Computed band gaps for crystals that contain selenium

For 7 crystals that contain selenium, the band gaps given here were obtained from ωB97X calculations carried out with VASP 6.6.1. Before these calculations, all structures were relaxed with HSE06. The mean atomic mass needs no calculation of the crystal and is obtained from the formula alone.

```
crystal   structure  band gap (eV)  mean atomic mass (u)
Mg4SeO3       Pm-3m           9.67                  28.0
MgSe      rock salt           7.13                  51.6
Mg4Se3O       Pm-3m           7.10                  43.8
Na3PSe4       I-43m           6.97                  52.0
Na3SbSe4      I-43m           6.71                  63.3
Na3AsSe4      I-43m           6.31                  57.5
Ba4BiPSe       I4mm           4.40                 124.0
```

Of all the crystals in the table, Mg4SeO3 shows the largest band gap (9.67 eV) and Ba4BiPSe the smallest (4.40 eV). The mean atomic mass and the band gap tend to move in opposite directions: where the mean atomic mass is higher, the band gap is mostly smaller. MgSe and Mg4Se3O go against this: MgSe has the higher mean atomic mass of the two (51.6 u against 43.8 u), yet its band gap is larger (7.13 eV against 7.10 eV). Along the series Na3PSe4 6.97 eV, Na3AsSe4 6.31 eV, Na3SbSe4 6.71 eV, the band gap does not change in one direction all the way. For the 3 crystals that contain magnesium, the mean band gap comes to 7.97 eV, and for the others to 6.10 eV.